The Fermi velocity and mean nearest-neighbour distance of elemental crystals

For 11 elemental crystals, the Fermi velocity and mean nearest-neighbour distance were calculated with r2SCAN in VASP, and the results are collected in the following table.

| crystal | structure | mean Fermi velocity (×10⁵ m/s) | mean nearest-neighbour distance (Å) |
|---|---|---|---|
| Sc | hcp | 2.34 | 3.2303 |
| Rh | I4/mmm | 5.66 | 2.6594 |
| Ru | Fmm2 | 6.04 | 2.5890 |
| Ir | I4/mmm | 7.10 | 2.6526 |
| K | hcp | 8.46 | 4.7197 |
| Pb | diamond | 8.65 | 3.0084 |
| Cu | R-3m | 10.73 | 2.5269 |
| Ge | Pm-3m | 14.61 | 2.6764 |
| Ag | I4/mmm | 14.68 | 2.8336 |
| Al | bcc | 16.64 | 2.7578 |
| Ga | bcc | 17.48 | 2.8649 |

When the entries are compared, no systematic connection is found between the mean nearest-neighbour distance and the Fermi velocity. At one end of the range lies Ga, with a Fermi velocity of 17.48 ×10⁵ m/s, and at the other end lies Sc, with a Fermi velocity of 2.34 ×10⁵ m/s. A nearly equal mean nearest-neighbour distance is found for Rh (2.6594 Å) and Ge (2.6764 Å), whereas the Fermi velocity is 5.66 ×10⁵ m/s for the former and 14.61 ×10⁵ m/s for the latter.